## Crystals of space group R-3m: band gap and mean nearest-neighbour distance

For 6 crystals of space group R-3m, the band gap and mean nearest-neighbour distance were calculated with PBE, using ABINIT 10.8.3. The results are given in the following table.

```
crystal  band gap (eV)  mean nearest-neighbour distance (Å)
CaGe2             0.00                                 2.73
Ag4TeS            0.00                                 2.71
CaZrP2            0.00                                 2.72
CaZrAs2           0.00                                 2.81
CaZrSb2           0.00                                 3.00
CaZrBi2           0.00                                 3.07
```

The largest mean nearest-neighbour distance in the table was found for CaZrBi2 (3.07 Å), the smallest for Ag4TeS (2.71 Å). The values in the table gave no indication that the band gap depended on the mean nearest-neighbour distance in a systematic way.